## Point defects in crystals that contain gallium: change in volume per atom and distance to the site's neighbours

The table below lists the change in volume per atom and distance to the site's neighbours of 8 point defects in crystals that contain gallium, calculated with PBEsol in Quantum ESPRESSO 7.5.

```
crystal	crystal structure	defect	change in volume (%)	mean distance to neighbours (Å)
GaAl3N4	P3m1	6.25% C, +3% biaxial strain in the (0001) plane	0.216	1.9746
AlGa5N6	P3m1	5.56% O	1.247	2.0222
Al2Ga3N5	Cm	20% O	4.109	2.0651
Ga3InP4	P-43m	Co-doped, cell of 32 atoms	-1.711	2.1959
GaW3N	Pm-3m	25% S	5.893	2.2163
YSc2GaN4	Pmmm	Si-doped, cell of 32 atoms	4.760	2.4994
AlGaInAs3	P3m1	Hg-doped, cell of 24 atoms	1.336	2.6111
Ga2InCuO4	P-6m2	25% As	19.406	2.7590
```

Of all entries, GaAl3N4 with 6.25% C has the smallest distance to the site's neighbours at 1.9746 Å, and Ga2InCuO4 with 25% As the largest at 2.7590 Å. Where the distance to the site's neighbours is larger, the change in volume per atom is mostly larger as well. Co-doped Ga3InP4 goes against this trend. Its distance to the site's neighbours is larger than that of AlGa5N6 with 5.56% O, 2.1959 Å against 2.0222 Å. Yet its change in volume per atom is smaller, −1.711 % against 1.247 %. For the 3 crystals in the table that contain indium, the mean distance to the site's neighbours comes to 2.5220 Å. The remaining crystals have a mean of 2.1555 Å.